Computed band gap and elastic constant C12 of crystals of three elements

The following 8 crystals of three elements were calculated with PBEsol. The program was VASP 6.6.1. The table shows their band gap and elastic constant C12.

```
crystal                   band gap (eV)  C12 (GPa)
Hg5SeS4 (I-4m2)                   0.000      37.09
Mg4Ta2S9 (P-3c1)                  0.992      59.04
TiOsTe (half-Heusler)             0.596     134.87
Ca4As2O (I4/mmm)                  1.091      22.43
Ca2SbCl (P3m1)                    1.330      20.48
BaAlGe (P-6m2)                    0.000      30.50
KGeI3 (cubic perovskite)          0.187       7.09
MgSiP2 (I-42d)                    1.146      54.76
```

In this table, the band gap and the elastic constant C12 show no clear relation.